Surface energy and mean nearest-neighbour distance of films with (110) faces

LAMMPS was used to calculate surface energy and mean nearest-neighbour distance at the EAM level for 10 films with (110) faces, and the table reports the values obtained.

| crystal | crystal structure | film | surface energy (J/m²) | mean nearest-neighbour distance (Å) |
|---|---|---|---|---|
| AlFe2Co3(110) | P4/mmm | 6.1 Å | 1.7 | 2.44 |
| Pt(110) | fcc | 12.5 Å | 1.8 | 2.65 |
| CoNi2Cu(110) | P4mm | 3.5 Å | 1.9 | 2.49 |
| FeCo2Ni3(110) | P4mm | 6.9 Å | 1.9 | 2.49 |
| Fe2Co2NiPt(110) | P4/mmm | 8.2 Å | 2.1 | 2.43 |
| NiCu5(110) | P4/mmm | 5.3 Å | 2.2 | 2.53 |
| TaW(110) | CsCl type | 6.9 Å | 2.2 | 2.76 |
| Ta2W2Mo(110) | I4mm | 6.8 Å | 2.2 | 2.73 |
| AlCo(110) | CsCl type | 6.0 Å | 2.8 | 2.39 |
| Co(110) | fcc | 5.0 Å | 3.0 | 2.44 |

From these data, no systematic connection between mean nearest-neighbour distance and surface energy can be stated. Mean nearest-neighbour distance ranges from 2.39 Å for AlCo(110) to 2.76 Å for TaW(110). The mean nearest-neighbour distance is almost equal for Fe2Co2NiPt(110) (2.43 Å) and Co(110) (2.44 Å). The surface energy, however, differs clearly: 2.1 J/m² against 3.0 J/m².